The workflow computed density and volume per atom for 9 crystals of space group P6_3/mmc. It used BLYP as the method and the unnamed code as the program. The results are collected in the following table.

```
crystal  density (g/cm³)  volume per atom (Å³)
Ta                  15.5                 19.38
Cr                   7.0                 12.31
Pb                   9.9                 34.78
Ti                   4.4                 17.90
Mg                   1.7                 23.53
Ca                   1.6                 42.72
As                   5.7                 21.68
Pt                  19.4                 16.71
Rb                   1.5                 95.64
```

The density and the volume per atom mostly move in opposite directions. Where the density is higher, the volume per atom is usually smaller. Pb and Ti are an example of an exception. Although the density of Pb is higher, at 9.9 g/cm³ against 4.4 g/cm³, its volume per atom is larger, at 34.78 Å³ against 17.90 Å³. Heavier atoms explain why Pb is denser than Ti. The mean atomic mass is 207.20 u for Pb and 47.87 u for Ti. This outweighs the larger volume per atom of Pb. Densities from BLYP are usually slightly too low. This is because BLYP usually gives slightly larger volumes than measured.